**Calculated band gaps for crystals of four elements**

The band gaps tabulated here were calculated for 9 crystals of four elements. The calculations used r2SCAN and were run in VASP. Each structure had already been relaxed with PBE, and these calculations were performed on the resulting geometries. Unlike the other columns, the mean atomic mass is taken from the formula rather than from the calculations.

```json
[
  {"crystal": "Cu4SiCO6", "structure": "C2", "mean atomic mass (u)": 33, "band gap (eV)": 1.67},
  {"crystal": "Al2Mo2CN3", "structure": "P3m1", "mean atomic mass (u)": 37, "band gap (eV)": 0.00},
  {"crystal": "Li2TaZnO4", "structure": "P-6m2", "mean atomic mass (u)": 41, "band gap (eV)": 0.00},
  {"crystal": "SrCaZr2O6", "structure": "P4/mmm", "mean atomic mass (u)": 41, "band gap (eV)": 3.84},
  {"crystal": "AlGa5Sb3N3", "structure": "Pm", "mean atomic mass (u)": 65, "band gap (eV)": 0.00},
  {"crystal": "TiSnPb2O6", "structure": "R3m", "mean atomic mass (u)": 68, "band gap (eV)": 2.93},
  {"crystal": "LiInIr4O8", "structure": "F-43m", "mean atomic mass (u)": 73, "band gap (eV)": 0.00},
  {"crystal": "Cs2SnI4Br2", "structure": "Imm2", "mean atomic mass (u)": 117, "band gap (eV)": 0.77},
  {"crystal": "Tl12Br8NF", "structure": "P4/m", "mean atomic mass (u)": 142, "band gap (eV)": 1.27}
]
```

The band gap and the mean atomic mass do not appear to be related in any consistent way here. Whether every one of these crystals can actually be made is not something these calculations show. Some are known only on paper.